PBE calculations performed in VASP provide the volume per atom and formation energy of the 16 crystals of space group P-4m2 collected here.

```
crystal       volume per atom (Å³)  formation energy (eV/atom)
GeSnC14                       7.67                       1.011
HfSiGe2                      25.26                       0.378
Ta2GaAg5                     17.34                       0.359
CdCoTe2                      30.38                      −0.097
In6BiSb5                     37.11                      −0.100
MnHgTe2                      34.10                      −0.130
Hg4Te3S                      34.24                      −0.135
AlGaInSb3                    32.18                      −0.136
LiTlSnAs2                    30.02                      −0.161
Ho4Mn3Bi6Sb2                 26.46                      −0.328
Mg2ZnAs2                     20.12                      −0.408
GaIn3Pt2                     21.61                      −0.469
Nb4Ir3P8                     15.47                      −0.487
Be2TeSe                      20.03                      −0.538
Hf4Ni3Sb2As6                 18.01                      −0.556
Cs2Sr2Br3Cl3                 40.71                      −2.205
```

The highest formation energy in the table belongs to GeSnC14 (1.011 eV/atom), the lowest formation energy to Cs2Sr2Br3Cl3 (−2.205 eV/atom). Within this set, the volume per atom gives no useful indication of the formation energy. Calculations such as these cannot establish that every crystal listed can be made. Some of them exist only on paper.